Here are change in volume per atom and distance to the site's neighbours for 14 indium-doped crystals. Every value was calculated with PET-MAD-S 1.6, using UPET.

```
crystal     crystal structure                                                                defect  change in volume (%)  mean distance to neighbours (Å)
SiSnC2                    R3m                                            In-doped, cell of 28 atoms                 3.020                             2.26
GaCuGe2O6                  R3                                            In-doped, cell of 40 atoms                 2.784                             2.12
Si5GeSnC5                  Cm                                            In-doped, cell of 36 atoms                 2.561                             2.17
AlCo                CsCl type                                            In-doped, cell of 32 atoms                 2.337                             2.52
Si4Ge3C                 P-43m                                            In-doped, cell of 32 atoms                 1.934                             2.30
TaSiC2                   P3m1                                            In-doped, cell of 48 atoms                 1.887                             2.17
Ti5Ga4               P6_3/mcm                                            In-doped, cell of 36 atoms                 1.709                             2.89
Ge                   P6_3/mmc                                            In-doped, cell of 32 atoms                 1.509                             2.55
Si2Ge                      Cm                                            In-doped, cell of 36 atoms                 1.376                             2.55
AuPd                     R-3m  In-doped, +0.8% biaxial strain in the (0001) plane, cell of 32 atoms                 0.800                             2.86
CdAs2                  I4_122                                            In-doped, cell of 24 atoms                 0.419                             2.76
CdZnS2                   P3m1                                            In-doped, cell of 32 atoms                 0.075                             2.48
SiGe4Sn3                   Cm                                            In-doped, cell of 32 atoms                -0.311                             2.64
SnPb3Te3Se             P4/mmm                                            In-doped, cell of 32 atoms                -0.727                             3.18
```

In-doped SnPb3Te3Se has the largest distance to the site's neighbours here (3.18 Å), and In-doped GaCuGe2O6 the smallest (2.12 Å). Crystals with a larger change in volume per atom mostly have a smaller distance to the site's neighbours, though not in every case. Against the tendency, In-doped Ti5Ga4 and In-doped CdZnS2 stand the other way round in distance to the site's neighbours: In-doped Ti5Ga4 has the larger change in volume per atom (1.709 % vs. 0.075 %), but a distance to the site's neighbours of 2.89 Å, which is larger than 2.48 Å.